Crystals of space group C2/m that contain silicon: mean nearest-neighbour distance, shear modulus, transverse speed of sound and Poisson's ratio

For 9 crystals of space group C2/m that contain silicon I ran r2SCAN calculations in the unnamed code. The table shows the resulting mean nearest-neighbour distance, shear modulus, transverse speed of sound and Poisson's ratio.

| crystal | mean nearest-neighbour distance (Å) | shear modulus (GPa) | transverse speed of sound (km/s) | Poisson's ratio |
|---|---|---|---|---|
| TaWSi4 | 2.6322 | 179.8 | 4.36 | 0.1685 |
| NbWSi4 | 2.6348 | 172.4 | 4.73 | 0.1709 |
| SiC | 1.7598 | 168.3 | 7.40 | 0.1723 |
| SiGe | 2.3766 | 63.1 | 4.01 | 0.2008 |
| Si3Ge | 2.3652 | 66.0 | 4.58 | 0.2078 |
| Si5Ge | 2.3643 | 66.8 | 4.82 | 0.2101 |
| Si3GeO8 | 1.7723 | 203.5 | 6.49 | 0.2202 |
| Si3Sn | 2.4114 | 53.4 | 3.84 | 0.2233 |
| SiSn | 2.4807 | 42.2 | 3.05 | 0.2292 |

Of all the entries, NbWSi4 comes out with the largest mean nearest-neighbour distance (2.6348 Å), while the smallest mean nearest-neighbour distance belongs to SiC (1.7598 Å). As a rough trend, the entries with a larger mean nearest-neighbour distance have a lower transverse speed of sound. It doesn't hold for every pair. For NbWSi4 I get a mean nearest-neighbour distance of 2.6348 Å and a transverse speed of sound of 4.73 km/s, for SiGe a mean nearest-neighbour distance of 2.3766 Å and a transverse speed of sound of 4.01 km/s, so NbWSi4 has the larger mean nearest-neighbour distance but its transverse speed of sound is higher.